# Table of density and mean nearest-neighbour distance, crystals of three elements

Scope: 7 crystals of three elements. Quantities: density and mean nearest-neighbour distance. All were calculated with WC in SIESTA.

| crystal | density (g/cm³) | mean nearest-neighbour distance (Å) |
|---|---|---|
| SiGeO4 (I4_1md) | 5.19 | 1.80 |
| WMoO5 (I4mm) | 4.86 | 1.87 |
| Ge2SiN4 (R3m) | 5.66 | 1.88 |
| InAlN2 (P3m1) | 5.40 | 1.96 |
| Hg4Se3S (P-43m) | 7.71 | 2.62 |
| ZrInCu2 (Heusler) | 8.62 | 2.75 |
| K4CdP2 (R-3m) | 2.22 | 2.90 |

The density ranges from 2.22 g/cm³ for K4CdP2 to 8.62 g/cm³ for ZrInCu2. Knowing the density of a crystal in this table does not help predict its mean nearest-neighbour distance.